### Computed defect formation energy and maximum shift of a host atom for lithium interstitials

Calculations with PBE in GPAW give the defect formation energy and maximum shift of a host atom of 10 lithium interstitials, collected in the table.

```
crystal	crystal structure	defect	defect formation energy (eV)	max. shift of a host atom (Å)
GaInAs2	P-4m2	Li interstitial, cell of 33 atoms	-0.16	0.06
Si	diamond	Li interstitial, cell of 33 atoms	0.33	0.09
Si11Ge	C2	Li interstitial, cell of 37 atoms	0.31	0.09
SiGe	Pmma	Li interstitial, cell of 33 atoms	0.29	0.09
ZnS	I-4m2	Li interstitial, −1.5% biaxial strain in the (001) plane, cell of 33 atoms	1.01	0.10
SiGe6Sn3	R3m	Li interstitial, cell of 31 atoms	-0.05	0.12
Ga2S3	Cc	Li interstitial, cell of 31 atoms	-0.80	0.19
SrS	rock salt	Li interstitial, cell of 33 atoms	1.11	0.26
Ba3AlAs3	Cmce	Li interstitial, cell of 29 atoms	0.41	0.26
HfAg2WS6	R3	Li interstitial, cell of 31 atoms	-1.80	0.30
```

No consistent trend connects the defect formation energy with the maximum shift of a host atom here. Among these crystals, the defect formation energy of the Li interstitial in SrS is highest, at 1.11 eV. That of the Li interstitial in HfAg2WS6 is lowest, at -1.80 eV.

All defects are neutral, and their energies refer to atoms exchanged with the pure elements.